Sheets that contain hafnium: band gap, electron affinity and ionisation energy

Each row of the table is one of 8 sheets that contain hafnium. The columns hold band gap, electron affinity and ionisation energy. These were obtained from calculations with optB86b-vdW in VASP 6.6.1. The crystal structures were relaxed beforehand with PBE+D3(BJ).

```
crystal            form  band gap (eV)  electron affinity (eV)  ionisation energy (eV)
ZrHfSe2S2      2 layers            0.4                     5.5                    5.83
Hf2TiS6        2 layers            0.5                     5.8                    6.25
HfSe2      single layer            0.9                     5.6                    6.48
Zr2HfS6        2 layers            1.0                     5.5                    6.48
ZrHfS4         2 layers            1.0                     5.5                    6.47
HfS3           2 layers            1.0                     5.0                    6.03
ZrHf2S6        2 layers            1.1                     5.4                    6.47
HfS2           3 layers            1.1                     5.4                    6.45
```

The band gap and the electron affinity mostly move in opposite directions. Where the band gap is larger, the electron affinity is usually smaller. HfSe2 and ZrHfSe2S2 are an example of an exception. Although the band gap of HfSe2 is larger, at 0.9 eV against 0.4 eV, its electron affinity is larger, at 5.6 eV against 5.5 eV.